# Crystals of three elements: minimum direct gaps

For this table we took 10 crystals of three elements and ran PBE calculations in FLEUR MaX-R8.1 to get their minimum direct gaps. All the crystal structures had been relaxed beforehand with PBEsol, and those were the structures the calculations used. We did not compute the mean atomic mass. We just read it off the chemical formula.

\begin{tabular}{lrrr}
\hline
crystal & structure & mean atomic mass (u) & minimum direct gap (eV) \\
\hline
In2CdO4 & spinel & 58.01 & 1.12 \\
Mg3Zn2S5 & Immm & 36.40 & 1.37 \\
Mg3Cd2O5 & Immm & 37.77 & 1.96 \\
LiAlO2 & R-3m & 16.48 & 6.59 \\
K5AgSe3 & P-62m & 60.03 & 1.15 \\
Cd3HgS4 & P-43m & 83.26 & 0.72 \\
AlGa2As3 & P6\_3mc & 65.20 & 0.78 \\
TaAlO4 & P-4m2 & 45.32 & 3.13 \\
K2Na3Cl5 & I4/mmm & 32.44 & 4.97 \\
LiTaO3 & R3c & 47.18 & 3.93 \\
\hline
\end{tabular}

- On the whole, mean atomic mass and minimum direct gap pulled in opposite directions here. Where the mean atomic mass was higher, the minimum direct gap was mostly smaller.
- Take LiTaO3 and Mg3Zn2S5. LiTaO3 had a higher mean atomic mass (47.18 u vs. 36.40 u) but a larger minimum direct gap (3.93 eV vs. 1.37 eV), which went against the trend.
- When we split the table, the 3 crystals that contain cadmium averaged a minimum direct gap of 1.27 eV and the rest one of 3.13 eV.
- For minimum direct gap, the range ran from 0.72 eV for Cd3HgS4 up to 6.59 eV for LiAlO2.